# Calculated change in volume per atom and distance to the site's neighbours for point defects in crystals that contain arsenic

Here are 8 point defects in crystals that contain arsenic with their change in volume per atom and distance to the site's neighbours. These values come from SevenNet-l3i5 calculations run in SevenNet.

```
crystal      crystal structure                                                defect  change in volume (%)  mean distance to neighbours (Å)
InAs               zinc blende                            Ru-doped, cell of 32 atoms                  -3.1                            2.390
Cs2Al2As2O7               Imm2                             N-doped, cell of 26 atoms                   0.3                            1.790
Ga2AsP                      Cm  11.1% Se, −0.75% biaxial strain in the (11-20) plane                   0.4                            2.542
Li3AsO4                 Pmn2_1                             N-doped, cell of 32 atoms                   0.7                            1.803
Sb2AsPO10                   C2                            Mo-doped, cell of 28 atoms                   1.1                            1.994
Al3Ga3As4P2               P3m1                                              16.7% Mg                   1.2                            2.574
BaCu2AsP                  I4mm                            Sb-doped, cell of 25 atoms                   1.5                            2.765
CeAsS                   P4/nmm                                                25% Se                   2.3                            2.922
```

On the whole, change in volume per atom and distance to the site's neighbours rise together here. Where the change in volume per atom is larger, the distance to the site's neighbours is usually larger as well. Compare N-doped Li3AsO4 with Ru-doped InAs. Although N-doped Li3AsO4 has the larger change in volume per atom, 0.7 % against -3.1 %, its distance to the site's neighbours of 1.803 Å is smaller than that of Ru-doped InAs, 2.390 Å. Likewise, Mo-doped Sb2AsPO10 does not follow the pattern when compared with Ga2AsP with 11.1% Se. Its change in volume per atom is larger, at 1.1 % against 0.4 %, while its distance to the site's neighbours, at 1.994 Å, is smaller than that of Ga2AsP with 11.1% Se, which is 2.542 Å. The mean distance to the site's neighbours is 1.862 Å for the 3 crystals that contain oxygen and 2.639 Å for all the others. Of all the entries, N-doped Cs2Al2As2O7 has the smallest distance to the site's neighbours (1.790 Å), while CeAsS with 25% Se has the largest (2.922 Å).